Calculations with PBE+D3(BJ) in CP2K 2026.2 gave the maximum atomic spin moment and maximum gap near the Fermi level shown here. The table contains 8 point defects in crystals that contain oxygen. Atomic positions and cells were relaxed beforehand with LDA.

\begin{tabular}{lrrrr}
\hline
crystal & crystal structure & defect & max. spin moment of an atom (μB) & max. gap near the Fermi level (eV) \\
\hline
Si2CO6 & C2 & H interstitial, cell of 37 atoms & 0.8 & 3.1 \\
MgZnCd2O4 & P3m1 & Cu-doped, cell of 32 atoms & 0.6 & 0.4 \\
SiO2 & P3\_121 & H interstitial, cell of 28 atoms & 0.6 & 3.6 \\
LuAlO3 & R32 & 4.17\% P & 0.5 & 1.7 \\
CdCu2O4 & I4\_1/amd & Cd vacancy, cell of 27 atoms & 0.3 & 0.2 \\
Ge4SN4O & Cm & N vacancy (site 2 of 2), cell of 29 atoms & 0.3 & 0.9 \\
BaSrS2O6 & Pm & 12.5\% Bi & 0.2 & 3.8 \\
AlGa2InO6 & R3 & Cd-doped, cell of 40 atoms & 0.1 & 2.7 \\
\hline
\end{tabular}

Knowing the maximum gap near the Fermi level of a crystal here gives no clear hint about its maximum atomic spin moment.